### Calculated substitution energy, distance to the site's neighbours and change in volume per atom for point defects in crystals that contain niobium

The table gives calculated substitution energy, distance to the site's neighbours and change in volume per atom for 14 point defects in crystals that contain niobium. The calculations were done in VASP at the PBE level.

```
crystal	crystal structure	defect	substitution energy (eV)	mean distance to neighbours (Å)	change in volume (%)
Ta3NbAs3P	C2	W-doped, cell of 32 atoms	1.6	2.589	-0.527
TaNbCo6	P4/mmm	Ti-doped, cell of 32 atoms	-0.1	2.548	-0.598
TaNbCo4	F-43m	Al-doped, cell of 24 atoms	-0.8	2.397	1.079
TiNb2MoN4	P-6m2	Bi-doped, cell of 32 atoms	6.3	2.389	3.945
Ta2NbN3	P-6m2	S-doped, cell of 24 atoms	2.4	2.350	3.536
HfNb3C4	R-3m	Zr-doped, cell of 32 atoms	0.2	2.311	0.244
TaNbC2	R-3m	Zr-doped, cell of 28 atoms	-0.8	2.288	0.949
NbSiC2	P6_3mc	P-doped, cell of 32 atoms	-0.2	2.278	2.958
TaNbN2	P-6m2	Hf-doped, cell of 32 atoms	-0.3	2.269	0.522
K2TaNbO6	Pmm2	Zr-doped, cell of 40 atoms	0.8	2.109	1.646
NbC	zinc blende	Al-doped, cell of 32 atoms	0.8	2.051	-0.697
LiNbMnO4	P4_322	F-doped, cell of 28 atoms	1.0	2.042	0.282
TaNbO5	P2/m	N-doped, cell of 28 atoms	4.6	1.943	0.572
K2NbBiO6	Fm-3m	Mo-doped, cell of 40 atoms	1.8	1.930	1.115
```

For these crystals, the change in volume per atom does not follow the substitution energy in any obvious way. On average, the substitution energy is 2.8 eV for the 3 crystals that contain nitrogen and 0.8 eV for the rest. All defects here are neutral. Their energies are given for atoms exchanged with the pure elements.